The following table holds the defect formation energy and density of states near the Fermi level of 12 point defects in crystals that contain silicon. The values come from calculations in VASP 6.6.1 with PBEsol.

| crystal | crystal structure | defect | defect formation energy (eV) | DOS within 0.4 eV of the Fermi level (states/eV per atom) |
|---|---|---|---|---|
| ThTc2Si2 | I4/mmm | Si-on-Tc antisite, +1.6% biaxial strain in the (001) plane, cell of 25 atoms | 0.59 | 0.761 |
| TiSi | Cmmm | B interstitial, cell of 33 atoms | 0.58 | 0.588 |
| NiCuSi | half-Heusler | Cu vacancy, cell of 23 atoms | -0.65 | 0.455 |
| HfSi | Pnma | Si vacancy, cell of 31 atoms | 2.87 | 0.404 |
| TiTaSi4 | F222 | Si vacancy (10-fold site), cell of 35 atoms | 2.53 | 0.333 |
| Pt2SiGe | Pmma | Si-on-Pt antisite (next to 2 Ge and 4 Si), cell of 32 atoms | 3.48 | 0.315 |
| HfTiSi4 | P2_1/m | Si vacancy (site 2 of 4), cell of 23 atoms | 1.74 | 0.313 |
| Hf2MoSiC4 | P3m1 | Si-on-Mo antisite, cell of 32 atoms | 0.01 | 0.287 |
| PdPt3Si4 | Pm | Pd vacancy, cell of 31 atoms | 1.81 | 0.251 |
| Li2Si | R-3m | Si-on-Li antisite (13-fold site), cell of 24 atoms | 0.39 | 0.234 |
| ZrCuSiAs | P4/nmm | Si vacancy, cell of 31 atoms | 2.14 | 0.221 |
| Si5Sn3 | P1 | Si vacancy (site 1 of 5), cell of 31 atoms | 0.17 | 0.195 |

The density of states near the Fermi level ranges from 0.195 states/eV per atom for the Si vacancy in Si5Sn3 to 0.761 states/eV per atom for the Si-on-Tc antisite in ThTc2Si2. Within this table, knowing the defect formation energy of a crystal does not indicate its density of states near the Fermi level. Defect energies are given for neutral defects, with atoms exchanged with the pure elements.